The table below lists the effective electron mass and effective hole mass of 14 sheets that contain selenium, calculated with GLLB-SC in GPAW 26.7.0. The crystal structures had been relaxed with r2SCAN+D3(BJ) before these calculations.

| crystal | form | electron mass (mₑ) | hole mass (mₑ) |
|---|---|---|---|
| MoTeSe | single layer | 0.5 | 0.655 |
| HfPtSe2S2 | 2 layers | 0.4 | 0.377 |
| WMoSe3S | single layer | 0.4 | 0.503 |
| HfSeS | 3 layers | 0.4 | 0.226 |
| Hf2Se3S | single layer | 0.4 | 0.230 |
| GaSe | 4 layers | 0.1 | 3.163 |
| W2Se3S | 2 layers | 0.4 | 1.087 |
| W3SeS5 | single layer | 0.3 | 0.410 |
| W2MoSeS5 | single layer | 0.4 | 0.456 |
| AlSe | single layer | 0.4 | 0.806 |
| Ga2SeS | 3 layers | 0.5 | 4.835 |
| Ga2TeSe | 2 layers | 0.2 | 0.210 |
| WTeSe | 2 layers | 0.4 | 0.518 |
| InSe | 3 layers | 0.2 | 3.279 |

The largest effective hole mass in the table belongs to Ga2SeS (4.835 mₑ), the smallest to Ga2TeSe (0.210 mₑ). In this set, knowing the effective hole mass of a crystal says little about its effective electron mass.